## Gap between filled and empty levels, distance to the site's neighbours, substitution energy and change in volume per atom across aluminium-doped crystals that contain gallium

Using VASP with r2SCAN, the gap between filled and empty levels, distance to the site's neighbours, substitution energy and change in volume per atom were calculated for 11 aluminium-doped crystals that contain gallium, and the results are collected below.

```json
[
  {"crystal": "Ti3Ga", "crystal structure": "P6_3/mmc", "defect": "Al-doped, cell of 24 atoms", "gap between filled and empty levels (eV)": 0.000, "mean distance to neighbours (Å)": 2.8346, "substitution energy (eV)": 0.204, "change in volume (%)": 0.40},
  {"crystal": "ZnGa2S4", "crystal structure": "I-4", "defect": "Al-doped, cell of 35 atoms", "gap between filled and empty levels (eV)": 0.000, "mean distance to neighbours (Å)": 2.2753, "substitution energy (eV)": 1.143, "change in volume (%)": 1.67},
  {"crystal": "MgScGaO4", "crystal structure": "R3m", "defect": "Al-doped, cell of 28 atoms", "gap between filled and empty levels (eV)": 0.000, "mean distance to neighbours (Å)": 1.7972, "substitution energy (eV)": 0.469, "change in volume (%)": 0.19},
  {"crystal": "Ga6Sb5As", "crystal structure": "Cm", "defect": "Al-doped, cell of 36 atoms", "gap between filled and empty levels (eV)": 0.057, "mean distance to neighbours (Å)": 2.6700, "substitution energy (eV)": -0.039, "change in volume (%)": 0.01},
  {"crystal": "Ga3AgAs2Se2", "crystal structure": "P-4m2", "defect": "Al-doped, cell of 32 atoms", "gap between filled and empty levels (eV)": 0.500, "mean distance to neighbours (Å)": 2.4336, "substitution energy (eV)": -0.569, "change in volume (%)": -0.02},
  {"crystal": "Ga2InAs3", "crystal structure": "Pmm2", "defect": "Al-doped, cell of 24 atoms", "gap between filled and empty levels (eV)": 0.550, "mean distance to neighbours (Å)": 2.4677, "substitution energy (eV)": -0.342, "change in volume (%)": 0.12},
  {"crystal": "GaCuSe2", "crystal structure": "I-42d", "defect": "Al-doped, cell of 32 atoms", "gap between filled and empty levels (eV)": 0.652, "mean distance to neighbours (Å)": 2.4070, "substitution energy (eV)": -0.721, "change in volume (%)": -0.12},
  {"crystal": "GaAgTe2", "crystal structure": "I-42d", "defect": "Al-doped, cell of 32 atoms", "gap between filled and empty levels (eV)": 0.807, "mean distance to neighbours (Å)": 2.6345, "substitution energy (eV)": -0.380, "change in volume (%)": 0.04},
  {"crystal": "MgGa2SnAs4", "crystal structure": "I-42m", "defect": "Al-doped, cell of 32 atoms", "gap between filled and empty levels (eV)": 0.868, "mean distance to neighbours (Å)": 2.4756, "substitution energy (eV)": -0.382, "change in volume (%)": -0.03},
  {"crystal": "Ga5InP6", "crystal structure": "P3m1", "defect": "Al-doped, cell of 36 atoms", "gap between filled and empty levels (eV)": 1.319, "mean distance to neighbours (Å)": 2.3724, "substitution energy (eV)": -0.477, "change in volume (%)": 0.09},
  {"crystal": "YGa2N3", "crystal structure": "P3m1", "defect": "Al-doped, cell of 24 atoms", "gap between filled and empty levels (eV)": 1.806, "mean distance to neighbours (Å)": 1.9507, "substitution energy (eV)": -1.782, "change in volume (%)": -0.76}
]
```

A larger gap between filled and empty levels is, for the most part, accompanied by a lower substitution energy. Al-doped GaAgTe2 and Al-doped Ga3AgAs2Se2 run against this tendency. The gap between filled and empty levels of Al-doped GaAgTe2 is larger (0.807 eV against 0.500 eV), yet its substitution energy is higher (-0.380 eV against -0.569 eV).